Below are 9 crystals that contain tin. For each one, SIESTA calculations at the PBE level give the density of states near the Fermi level and volume per atom shown.

| crystal | DOS within 0.2 eV of the Fermi level (states/eV per atom) | volume per atom (Å³) |
|---|---|---|
| Mg3SnTe2Se2 (Pmmm) | 0.1 | 26.19 |
| LiMgPtSn (F-43m) | 0.3 | 17.32 |
| CuAuSn (I4/mmm) | 0.3 | 18.73 |
| LiMgAuSn (F-43m) | 0.2 | 18.94 |
| CdSnP2 (P3m1) | 0.1 | 26.60 |
| AlCuSn (I4mm) | 0.4 | 18.52 |
| Ti4AlSnC2 (P-6m2) | 0.4 | 14.63 |
| MnNi2Sn (Heusler) | 0.6 | 13.92 |
| Ni5AuSn2 (Amm2) | 0.7 | 14.02 |

Of all entries, CdSnP2 shows the largest volume per atom (26.60 Å³) and MnNi2Sn the smallest (13.92 Å³). You can see a tendency for the density of states near the Fermi level to be lower where the volume per atom is larger. Compare AlCuSn and LiMgPtSn: the volume per atom is 18.52 Å³ for AlCuSn and 17.32 Å³ for LiMgPtSn, while the density of states near the Fermi level is 0.4 states/eV per atom and 0.3 states/eV per atom. So AlCuSn has the larger volume per atom but a higher density of states near the Fermi level.